# Results for point defects in crystals that contain hydrogen: density of states near the Fermi level and maximum shift of a host atom

Using VASP 6.6.1 with PBEsol, we calculated the density of states near the Fermi level and maximum shift of a host atom of 8 point defects in crystals that contain hydrogen. The table summarizes the values.

| crystal | crystal structure | defect | DOS within 0.4 eV of the Fermi level (states/eV per atom) | max. shift of a host atom (Å) |
|---|---|---|---|---|
| SrGa2H2 | P-3m1 | Ga vacancy, cell of 39 atoms | 0.101 | 0.45 |
| LuH2 | fluorite | C interstitial, cell of 25 atoms | 0.125 | 0.14 |
| MgNiH2 | P4/mmm | Mg vacancy, +1% biaxial strain in the (001) plane, cell of 31 atoms | 0.178 | 0.15 |
| TiNbH4 | R-3m | Ti vacancy, cell of 23 atoms | 0.305 | 0.09 |
| VAlHN2 | P-6m2 | V-on-Al antisite, +2% biaxial strain in the (0001) plane, cell of 35 atoms | 0.320 | 0.29 |
| TiH2 | fluorite | N interstitial, cell of 49 atoms | 0.441 | 0.14 |
| V2H | I4_1/amd | C interstitial, cell of 25 atoms | 0.575 | 1.83 |
| ZrTiH2 | Pmmm | Zr vacancy, cell of 31 atoms | 0.619 | 0.30 |

In this table, the density of states near the Fermi level and the maximum shift of a host atom show no clear relation to each other.